This table holds the outward shift of the neighbours, gap between filled and empty levels, maximum shift of a host atom and defect formation energy of 10 point defects in crystals that contain tin, calculated with optB88-vdW in CP2K 2026.2.

```
crystal	crystal structure	defect	mean outward shift of neighbours (Å)	gap between filled and empty levels (eV)	max. shift of a host atom (Å)	defect formation energy (eV)
GeSnSe2	Pmc2_1	Ge vacancy, cell of 31 atoms	0.04	0.000	0.380	1.80
Hf2SiSnO8	I-4m2	Hf vacancy (8-fold site), cell of 23 atoms	0.26	0.580	0.360	18.36
PtSn3Se8	P2/m	Se vacancy (site 3 of 4), cell of 23 atoms	0.04	0.334	0.603	1.07
ZrSnS4	P2/m	S vacancy (next to 1 Sn and 2 Zr), cell of 23 atoms	0.36	0.000	0.384	1.51
SnTe	rock salt	Sn vacancy, cell of 31 atoms	0.01	0.000	0.049	0.73
Ge3Sn3N8	P-6	N vacancy (next to 2 Ge and 1 Sn), cell of 27 atoms	-0.13	0.000	0.412	1.39
PtSnS4	P-3m1	S vacancy (next to 3 Pt), cell of 23 atoms	0.03	0.331	0.039	2.44
SnS2	P6_3mc	S vacancy (site 1 of 2), cell of 23 atoms	0.01	0.461	0.841	1.49
PtSnSe2S2	P3m1	Sn-on-S antisite (next to 3 Sn), cell of 24 atoms	0.07	0.000	0.136	1.66
Si3Ge4Sn	Pmm2	Si-on-Sn antisite, cell of 32 atoms	-0.17	0.341	0.177	-0.16
```

The outward shift of the neighbours ranges from -0.17 Å for the Si-on-Sn antisite in Si3Ge4Sn to 0.36 Å for the S vacancy in ZrSnS4. On the whole, the defect formation energy is higher where the outward shift of the neighbours is larger.

An exception is the S vacancy in ZrSnS4: its outward shift of the neighbours is larger than that of the S vacancy in PtSnS4 (0.36 Å against 0.03 Å), yet its defect formation energy is lower (1.51 eV against 2.44 eV). Taking only the 3 crystals that contain germanium, I get a mean outward shift of the neighbours of -0.09 Å, against 0.11 Å for all other entries.

For these energies the defects are neutral, and atoms are added or removed by exchange with the pure elements.